The following table gives bulk modulus, transverse speed of sound and elastic constant C13 for 13 crystals of space group R-3. Each value is a calculated one. The method is PBE, and the program is the unnamed code.

```
crystal    bulk modulus (GPa)  transverse speed of sound (km/s)  C13 (GPa)
Li2TaPO6               183.03                               4.6        137
MnCoO3                 183.73                               3.1        130
GaInO3                 171.44                               3.2        105
Li2TaNbO6              141.83                               4.1         96
Li2NbBiO6              118.78                               3.6         84
Ga2O3                  159.91                               3.6         73
Sc3GaO6                140.73                               4.2         69
MgSiO3                 188.26                               5.6         68
Lu2O3                  121.21                               2.8         60
GaInS3                  75.87                               2.4         45
GaInSe3                 59.14                               1.7         36
KSbO3                   62.56                               2.7         21
LiNbO3                  81.84                               2.8         17
```

In this table, the bulk modulus of MgSiO3 is the highest, at 188.26 GPa. That of GaInSe3 is the lowest, at 59.14 GPa. The transverse speed of sound and the bulk modulus tend to rise together. A higher transverse speed of sound usually goes with a higher bulk modulus. Sc3GaO6 and MnCoO3 break the pattern. The transverse speed of sound is 4.2 km/s for Sc3GaO6 and 3.1 km/s for MnCoO3. The bulk modulus is 140.73 GPa for Sc3GaO6 and 183.73 GPa for MnCoO3, so that of Sc3GaO6 is lower. Along GaInO3 171.44 GPa, GaInS3 75.87 GPa, GaInSe3 59.14 GPa, only one element is replaced, each time by the next one down its group. Each step lowers the bulk modulus.